Electron affinity, surface energy, mean nearest-neighbour distance and ionisation energy of films with (11-20) faces

The entries in the table are the electron affinity, surface energy, mean nearest-neighbour distance and ionisation energy of 8 films with (11-20) faces, computed with PBEsol in VASP 6.6.1.

```
crystal             crystal structure    film  electron affinity (eV)  surface energy (J/m²)  mean nearest-neighbour distance (Å)  ionisation energy (eV)
ZnHgTeSe(11-20)                  P3m1  12.9 Å                    4.61                    0.2                               2.5154                    5.27
InCuO2(11-20)                    P3m1   6.9 Å                    4.69                    0.7                               1.9668                    4.71
Cs2PtC2(11-20)                  P-3m1  11.2 Å                    1.10                    0.3                               2.1363                    2.04
Al2CO(11-20)                      R3m   8.1 Å                    4.78                    1.5                               1.8731                    4.90
Al2In3As3P2(11-20)                R3m   8.3 Å                    4.07                    0.7                               2.4550                    5.28
Zn5SeS4(11-20)                    R3m   7.7 Å                    3.57                    0.5                               2.2775                    6.02
Ga2In3As5(11-20)                  R3m   8.4 Å                    3.98                    0.5                               2.5137                    4.95
AlInCu2O4(11-20)                P-3m1   6.1 Å                    4.20                    0.8                               1.8509                    4.76
```

Crystals with a larger mean nearest-neighbour distance tend to have a lower surface energy, although the trend is not without exceptions. Al2In3As3P2(11-20) and Cs2PtC2(11-20) go against this trend. Al2In3As3P2(11-20) has the larger mean nearest-neighbour distance of the two (2.4550 Å against 2.1363 Å), yet its surface energy, 0.7 J/m², is higher than that of Cs2PtC2(11-20), 0.3 J/m². In mean nearest-neighbour distance, Al2CO(11-20) and AlInCu2O4(11-20) hardly differ (1.8731 Å against 1.8509 Å). In surface energy, however, they are well apart, at 1.5 J/m² and 0.8 J/m². The largest mean nearest-neighbour distance in the table belongs to ZnHgTeSe(11-20) (2.5154 Å), the smallest to AlInCu2O4(11-20) (1.8509 Å).